The data set covers 12 crystals of space group P4/mmm. Their density and volume per atom are computed values, from PET-OMat-S calculations run in UPET. Please note that the mean atomic mass is fixed by the formula alone and is not one of the calculated quantities.

| crystal | density (g/cm³) | volume per atom (Å³) | mean atomic mass (u) |
|---|---|---|---|
| CdPt5P | 16.50 | 16.1 | 159.83 |
| Co2Pt3Rh | 16.06 | 13.9 | 134.34 |
| ZnFe2Ge | 8.54 | 12.1 | 62.42 |
| CoNiGe2 | 8.51 | 12.8 | 65.72 |
| YBi2ClO4 | 7.30 | 17.2 | 75.79 |
| SrEuO2 | 6.61 | 17.1 | 67.89 |
| Ga5Sb4P | 6.45 | 22.3 | 86.66 |
| BaEuTi2O6 | 6.31 | 12.6 | 48.10 |
| RuSi2 | 5.99 | 14.5 | 52.41 |
| Al4Fe2CoNi | 5.98 | 11.7 | 42.16 |
| SrLi2PbH6 | 4.81 | 10.9 | 31.47 |
| NaLiH2 | 1.17 | 11.3 | 7.99 |

As a rule, though not without exception, a higher mean atomic mass is accompanied by a larger volume per atom in this set. The trend does not hold for Co2Pt3Rh and SrEuO2. Although Co2Pt3Rh has the higher mean atomic mass of the two (134.34 u versus 67.89 u), its volume per atom of 13.9 Å³ is smaller than that of SrEuO2 (17.1 Å³). The largest volume per atom in the table belongs to Ga5Sb4P (22.3 Å³), and the smallest to SrLi2PbH6 (10.9 Å³).